The data cover 13 crystals of four elements. Their band gaps were computed in GPAW 26.7.0 at the SCAN level. The crystal structures had been relaxed with r2SCAN before these calculations. The mean atomic mass was taken from the formula, not from the calculations.

| crystal | band gap (eV) | mean atomic mass (u) |
|---|---|---|
| ZrHfAlN3 (P3m1) | 0.00 | 56.5 |
| Cu2ZnSnSe4 (I-42m) | 0.00 | 78.4 |
| ZnHgSeS (P4/mmm) | 0.00 | 94.3 |
| Ga3In3As5P (Pmm2) | 0.28 | 79.9 |
| YScIn2N4 (P4mm) | 1.02 | 52.4 |
| MgV2ZnF10 (C2) | 1.56 | 27.3 |
| BaZrAl2O6 (P4/mmm) | 2.10 | 37.9 |
| YGa2BN4 (P3m1) | 2.10 | 36.9 |
| Si3GeC2N8 (Pm) | 2.12 | 20.9 |
| Al3Ga2InN6 (Cm) | 2.47 | 34.9 |
| ScTaPb2O6 (P4/mmm) | 2.47 | 73.6 |
| YSc3Al2N6 (Cm) | 2.73 | 30.1 |
| SiGe3N4O2 (P1) | 3.84 | 33.4 |

Among the crystals, 3 contain oxygen. Their mean band gap is 2.80 eV, against 1.23 eV for the rest. The band gap and the mean atomic mass tend to move in opposite directions. Where the band gap is larger, the mean atomic mass is mostly lower.

Against the trend, the mean atomic mass of ScTaPb2O6 is higher than that of MgV2ZnF10, at 73.6 u against 27.3 u. This holds although the band gap of ScTaPb2O6 is larger, at 2.47 eV against 1.56 eV. Likewise, SiGe3N4O2 runs against the tendency when compared with Si3GeC2N8. Its band gap of 3.84 eV is larger than the 2.12 eV of Si3GeC2N8. Its mean atomic mass of 33.4 u is higher than the 20.9 u of Si3GeC2N8.